**The effective electron mass and band gap of crystals of space group R-3m**

The following data cover 7 crystals of space group R-3m. Their effective electron mass and band gap were calculated with r2SCAN+D3(BJ), using GPAW 26.7.0.

| crystal | electron mass (mₑ) | band gap (eV) |
|---|---|---|
| GaP | 0.285 | 1.015 |
| Bi2TeS2 | 0.185 | 1.369 |
| NaBiS2 | 0.268 | 1.808 |
| Cd2I3Cl | 0.454 | 2.385 |
| AgBiF4 | 0.755 | 2.790 |
| CsRbH2 | 0.488 | 2.824 |
| LiAlO2 | 0.525 | 7.475 |

Where the effective electron mass is larger, the band gap is generally larger too. Compare GaP with Bi2TeS2: the effective electron mass is 0.285 mₑ for GaP and 0.185 mₑ for Bi2TeS2, so larger for GaP, whereas the band gap of GaP, 1.015 eV, is smaller than that of Bi2TeS2, 1.369 eV. The effective electron mass ranges from 0.185 mₑ for Bi2TeS2 to 0.755 mₑ for AgBiF4.